Outward shift of the neighbours and defect formation energy of antimony vacancies in crystals that contain selenium

The table lists outward shift of the neighbours and defect formation energy for 16 antimony vacancies in crystals that contain selenium. All values were calculated with PBE+D3(BJ) in VASP 6.6.1.

\begin{tabular}{lrrrr}
\hline
crystal & crystal structure & defect & mean outward shift of neighbours (Å) & defect formation energy (eV) \\
\hline
SbSeBr & Pnma & Sb vacancy, cell of 23 atoms & -0.323 & 2.43 \\
Sb2Te2Se & R-3m & Sb vacancy, cell of 34 atoms & -0.017 & 1.91 \\
Sb2As2Te3Se3 & R3m & Sb vacancy (site 1 of 2), cell of 29 atoms & -0.145 & 1.94 \\
Sb4Te3Se3 & C2/m & Sb vacancy (next to 2 Se and 4 Te), cell of 29 atoms & 0.004 & 1.48 \\
ScSb3Te4Se2 & Pm & Sb vacancy (site 2 of 3), cell of 29 atoms & 0.080 & 1.82 \\
BiSbTe2Se & Cm & Sb vacancy (next to 4 Se and 2 Te), cell of 29 atoms & 0.159 & 1.79 \\
Sb4Se3SI4 & Pm & Sb vacancy (site 2 of 4), cell of 23 atoms & -0.469 & 2.62 \\
BiSb3Te4Se2 & R3m & Sb vacancy (site 3 of 3), cell of 29 atoms & -0.032 & 2.18 \\
Sb2TeSe2 & R-3m & Sb vacancy, cell of 34 atoms & -0.015 & 1.68 \\
Bi2Sb2Te3Se3 & R3m & Sb vacancy (site 2 of 2), cell of 29 atoms & -0.032 & 2.26 \\
InSbTe2Se & R3m & Sb vacancy, cell of 34 atoms & 0.002 & 1.74 \\
Bi2Sb2Te5Se & R3m & Sb vacancy (next to 3 Se and 3 Te), cell of 29 atoms & 0.061 & 1.86 \\
ScSb3Te2Se4 & R3m & Sb vacancy (site 2 of 3), cell of 29 atoms & -0.144 & 2.00 \\
Sb2SeSI2 & Pmn2\_1 & Sb vacancy (5-fold site), cell of 23 atoms & -0.558 & 2.82 \\
Sb4Te5Se & C2/m & Sb vacancy (next to 1 Se and 5 Te), cell of 29 atoms & -0.053 & 1.58 \\
BiSb3Te5Se & Cm & Sb vacancy (site 2 of 3), cell of 29 atoms & -0.013 & 2.05 \\
\hline
\end{tabular}

- A higher defect formation energy mostly goes with a smaller outward shift of the neighbours in this table.
- The Sb vacancy in Bi2Sb2Te5Se goes against this: its defect formation energy is higher than that of the Sb vacancy in Sb4Te5Se (1.86 eV against 1.58 eV), yet its outward shift of the neighbours is larger (0.061 Å against -0.053 Å).
- The Sb vacancy in Bi2Sb2Te3Se3 and the Sb vacancy in Sb2As2Te3Se3 do not follow the trend either. The defect formation energy of the Sb vacancy in Bi2Sb2Te3Se3 (2.26 eV) is higher than that of the Sb vacancy in Sb2As2Te3Se3 (1.94 eV), but the outward shift of the neighbours of the Sb vacancy in Bi2Sb2Te3Se3 (-0.032 Å) is larger than the outward shift of the neighbours of the Sb vacancy in Sb2As2Te3Se3 (-0.145 Å).
- Crystals that contain tellurium number 13. On average their defect formation energy is 1.87 eV. For the remaining crystals it is 2.62 eV.
- The Sb vacancy in Sb2SeSI2 has the highest defect formation energy in the table, 2.82 eV. The Sb vacancy in Sb4Te3Se3 has the lowest defect formation energy, 1.48 eV.